**Calculated volumes per atom for crystals that contain beryllium**

For this table we calculated the volumes per atom of 12 crystals that contain beryllium, using PBE as implemented in the unnamed plane-wave code. The mean atomic mass column needs no calculation of its own, since the formula fixes it.

| crystal | structure | volume per atom (Å³) | mean atomic mass (u) |
|---|---|---|---|
| BeTe2 | P3m1 | 29.42 | 88 |
| BeTe | zinc blende | 22.71 | 68 |
| BeCd2S2 | P4/mmm | 19.41 | 60 |
| Be4TeSe3 | Pm-3m | 16.60 | 50 |
| BeSe | F-43m | 22.86 | 44 |
| BeCdO2 | P6_3/mmc | 9.98 | 38 |
| BeSi2Br | P6/mmm | 17.62 | 36 |
| LiBeS3 | P4mm | 17.90 | 22 |
| TiBe2 | fluorite | 14.11 | 22 |
| BeS | Fd-3m | 13.04 | 21 |
| BeSi | R-3m | 11.82 | 19 |
| BeH | zinc blende | 6.12 | 5 |

On the whole, mean atomic mass and volume per atom rise together here: a higher mean atomic mass usually comes with a larger volume per atom. An example that goes the other way: the mean atomic mass of BeCdO2 (38 u) is higher than that of LiBeS3 (22 u), and still BeCdO2 has a smaller volume per atom, 9.98 Å³ compared with 17.90 Å³.

Of the crystals in the table, 3 contain tellurium. Their mean volume per atom is 22.91 Å³, while the rest average 14.76 Å³. The largest volume per atom in this set belongs to BeTe2 (29.42 Å³). The smallest belongs to BeH (6.12 Å³).